Surface energy, minimum direct gap and electron affinity of films that contain indium

The rows hold 16 films that contain indium. Their surface energy, minimum direct gap and electron affinity are calculated values, obtained with r2SCAN in the unnamed code.

\begin{tabular}{lrrrrr}
\hline
crystal & crystal structure & film & surface energy (J/m²) & minimum direct gap (eV) & electron affinity (eV) \\
\hline
ZnInAsSe(11-20) & R3m & 4.2 Å & 0.39 & 2.25 & 3.392 \\
Ga2In3As3P2(11-20) & R3m & 4.1 Å & 0.50 & 2.18 & 3.567 \\
Sc2InN3(010) & Immm & 4.6 Å & 1.13 & 2.05 & 2.329 \\
In5Sb2AsP2(11-20) & R3m & 4.4 Å & 0.40 & 1.92 & 3.555 \\
GaInAsP(010) & Cm & 8.2 Å & 0.55 & 1.76 & 3.665 \\
AlInCu2O4(10-10) & P-3m1 & 5.3 Å & 0.75 & 1.53 & 4.071 \\
Y2ScInN4(100) & I-4m2 & 4.8 Å & 0.96 & 1.41 & 2.086 \\
Ga3InSb2As2(11-20) & P3m1 & 8.6 Å & 0.37 & 1.32 & 3.806 \\
Ga2InAs3(100) & I-4m2 & 8.3 Å & 0.64 & 1.31 & 3.868 \\
GaIn2AsP2(010) & Cc & 6.2 Å & 0.72 & 1.15 & 4.676 \\
In2CO(11-20) & P3m1 & 3.7 Å & 0.89 & 1.03 & 4.726 \\
Al2Ga3InSb6(10-10) & P31m & 19.7 Å & 0.52 & 0.87 & 3.934 \\
ScInCu2O4(11-20) & P-3m1 & 8.1 Å & 1.13 & 0.80 & 3.585 \\
In2SbAs(110) & I-42d & 6.7 Å & 0.53 & 0.79 & 4.399 \\
AlGaIn2Sb4(010) & Cm & 6.8 Å & 0.53 & 0.68 & 4.519 \\
GaIn3Te4(100) & I-42m & 12.4 Å & 0.17 & 0.50 & 4.684 \\
\hline
\end{tabular}

Where the minimum direct gap is larger, the electron affinity is mostly smaller. AlInCu2O4(10-10) and ScInCu2O4(11-20) go against this. AlInCu2O4(10-10) has the larger minimum direct gap (1.53 eV against 0.80 eV) but the larger electron affinity (4.071 eV against 3.585 eV). A further exception: Ga2In3As3P2(11-20) has a larger minimum direct gap than Y2ScInN4(100) (2.18 eV vs. 1.41 eV), but its electron affinity is larger (3.567 eV vs. 2.086 eV). The 3 crystals that contain scandium have a mean electron affinity of 2.667 eV. The others average 4.066 eV.